The table below lists the density, Young's modulus, longitudinal speed of sound and transverse speed of sound of 7 crystals of space group Cm, all calculated with PET-OMAD-S in UPET.

| crystal | density (g/cm³) | Young's modulus (GPa) | longitudinal speed of sound (km/s) | transverse speed of sound (km/s) |
|---|---|---|---|---|
| Zn2CdHgP2BrCl | 5.1 | 36 | 3.2 | 1.633 |
| TiSn3Se4S4 | 4.9 | 56 | 3.7 | 2.142 |
| Al2In4Sb2AsP3 | 4.8 | 68 | 4.4 | 2.321 |
| Ba2Mg4SbAs3 | 4.3 | 72 | 4.4 | 2.617 |
| HfWN2 | 14.9 | 424 | 5.9 | 3.361 |
| AlGa2BN4 | 5.0 | 180 | 7.7 | 3.640 |
| MgHfAl4N6 | 4.8 | 222 | 7.8 | 4.254 |

The highest density in the table was found for HfWN2, at 14.9 g/cm³. The lowest density was that of Ba2Mg4SbAs3, at 4.3 g/cm³. The transverse speed of sound and the density did not follow each other in any clear way here.